Calculated volume per atom, maximum zone-centre phonon frequency without LO shift and bulk modulus for crystals that contain germanium

For 16 crystals that contain germanium I calculated the volume per atom, maximum zone-centre phonon frequency without LO shift and bulk modulus with r2SCAN, using the unnamed plane-wave code. The results are in the table. I did not calculate the mean atomic mass. It is fixed by the formula of each crystal.

| crystal | structure | volume per atom (Å³) | mean atomic mass (u) | max. phonon at Γ, no LO shift (cm⁻¹) | bulk modulus (GPa) |
|---|---|---|---|---|---|
| Si4GeSn | P3m1 | 22.8 | 50.6 | 474 | 78.7 |
| IrGe | C2/m | 16.0 | 132.4 | 294 | 200.9 |
| SiGe | zinc blende | 21.3 | 50.4 | 415 | 84.3 |
| GeSn | wurtzite | 28.7 | 95.7 | 237 | 54.8 |
| Si2Ge3C | I-4m2 | 18.0 | 47.7 | 551 | 101.3 |
| VSiGe | P4/nmm | 13.5 | 50.6 | 377 | 160.4 |
| Ge2CO6 | C2 | 11.1 | 28.1 | 1071 | 81.3 |
| ZrGeO4 | I-4m2 | 12.4 | 38.0 | 729 | 188.8 |
| IrWGe2 | Heusler | 14.6 | 130.3 | 206 | 228.6 |
| GeC | P3m1 | 11.9 | 42.3 | 791 | 189.9 |
| Si3GeO8 | C2/m | 8.2 | 23.7 | 931 | 295.8 |
| ZnGeP2 | I-42d | 19.9 | 50.0 | 394 | 84.4 |
| TiPtGe | half-Heusler | 17.5 | 105.2 | 248 | 167.2 |
| GePb4C3 | P-4m2 | 21.8 | 117.2 | 493 | 69.7 |
| MgGeO3 | R-3 | 9.7 | 29.0 | 714 | 188.3 |
| Ru4Si3Ge | R3 | 13.3 | 70.1 | 436 | 211.7 |

Of all entries, Ge2CO6 comes out with the highest maximum zone-centre phonon frequency without LO shift (1071 cm⁻¹). The lowest maximum zone-centre phonon frequency without LO shift is that of IrWGe2, at 206 cm⁻¹. On the whole, the mean atomic mass is lower where the maximum zone-centre phonon frequency without LO shift is higher. I note GePb4C3 against VSiGe as an exception: the maximum zone-centre phonon frequency without LO shift is 493 cm⁻¹ vs. 377 cm⁻¹, so the maximum zone-centre phonon frequency without LO shift of GePb4C3 is higher, while its mean atomic mass, 117.2 u, is higher than the 50.6 u I get for VSiGe. I split the table: the 4 crystals that contain oxygen average 861 cm⁻¹ in maximum zone-centre phonon frequency without LO shift, the remaining ones 410 cm⁻¹.